**Calculated mean nearest-neighbour distance and Debye temperature of crystals of space group Cmcm**

The mean nearest-neighbour distance and Debye temperature of 8 crystals of space group Cmcm were obtained from PBEsol calculations performed with Quantum ESPRESSO and are collected in the table.

| crystal | mean nearest-neighbour distance (Å) | elastic Debye temperature (K) |
|---|---|---|
| VGaO4 | 1.75 | 531.62 |
| SrCaZnN2 | 2.07 | 397.51 |
| VAlO4 | 1.74 | 656.22 |
| CsSrCl3 | 2.97 | 161.59 |
| TlCl | 2.94 | 111.06 |
| VInO4 | 1.78 | 416.30 |
| YGa | 2.80 | 328.51 |
| BiCN2F | 1.68 | 344.62 |

Where the Debye temperature is higher, the mean nearest-neighbour distance is mostly smaller. VGaO4 goes against this: its Debye temperature is higher than that of BiCN2F (531.62 K against 344.62 K), yet its mean nearest-neighbour distance is larger (1.75 Å against 1.68 Å).